Calculations with MACE-MPA-0+D3(BJ) in MACE give the density and mean nearest-neighbour distance of 12 crystals that contain selenium, collected in the table.

| crystal | density (g/cm³) | mean nearest-neighbour distance (Å) |
|---|---|---|
| Bi3Sb3Te6Se2S (Cm) | 7.025 | 3.00 |
| Bi4Te3Se3 (Pm) | 7.889 | 2.90 |
| ScBiTeSe2 (R3m) | 6.611 | 2.82 |
| Cd3TeSe2 (P3m1) | 5.569 | 2.69 |
| CdHg2Se3 (P3m1) | 7.047 | 2.67 |
| GaInSe2 (Cm) | 5.210 | 2.52 |
| ZnSe2 (Pa-3) | 5.910 | 2.46 |
| Mn2CuSbSe4 (Cm) | 5.427 | 2.46 |
| Mo2SeS3 (P-3m1) | 5.545 | 2.43 |
| Zn4Se3S (Cm) | 5.015 | 2.39 |
| AlGa3SeS3 (P3m1) | 3.740 | 2.36 |
| BeSe (P-3m1) | 3.954 | 2.24 |

Crystals with a higher density tend to have a larger mean nearest-neighbour distance as well. The trend does not hold for CdHg2Se3 and ScBiTeSe2. Although the density of CdHg2Se3 is higher (7.047 g/cm³ versus 6.611 g/cm³), its mean nearest-neighbour distance, 2.67 Å, is smaller than that of ScBiTeSe2, 2.82 Å. The mean density is 7.175 g/cm³ among the 3 crystals that contain bismuth and 5.269 g/cm³ among the others. At the extremes of density lie Bi4Te3Se3, with 7.889 g/cm³, and AlGa3SeS3, with 3.740 g/cm³.

Not all of these crystals are known to be synthesisable, and calculations alone cannot settle the question. Some exist only on paper.